**Calculated band gap and maximum atomic spin moment of crystals of three elements**

The band gap and maximum atomic spin moment given here for 6 crystals of three elements were obtained by calculation, with HSE03 as the method and VASP as the code. A prior relaxation with r2SCAN provided the crystal structures on which these calculations are based. The mean atomic mass is not a calculated result. It follows directly from the chemical formula.

| crystal | band gap (eV) | max. spin moment of an atom (μB) | mean atomic mass (u) |
|---|---|---|---|
| Zn2Co3O8 (P6_3mc) | 1.5 | 0.8 | 33.5 |
| TiMnO3 (R-3) | 3.1 | 4.5 | 30.2 |
| BiFeO3 (R3c) | 2.5 | 4.2 | 62.6 |
| ZrMnO3 (R-3) | 4.3 | 4.6 | 38.8 |
| MnBe3Se4 (P-43m) | 2.5 | 4.4 | 49.7 |
| CsCoCl3 (P6_3/mmc) | 2.9 | 2.7 | 59.6 |

Of the crystals in the table, ZrMnO3 has the largest band gap, at 4.3 eV, and Zn2Co3O8 the smallest band gap, at 1.5 eV. Comparing the columns shows that a larger band gap mostly accompanies a larger maximum atomic spin moment, even if the pattern has exceptions. The comparison between MnBe3Se4 and CsCoCl3 departs from this pattern, since MnBe3Se4 has the larger maximum atomic spin moment, 4.4 μB against 2.7 μB, while its band gap is smaller, 2.5 eV against 2.9 eV. Averaged over the 3 crystals that contain manganese, the band gap is 3.3 eV. For the rest of the table the mean is 2.3 eV.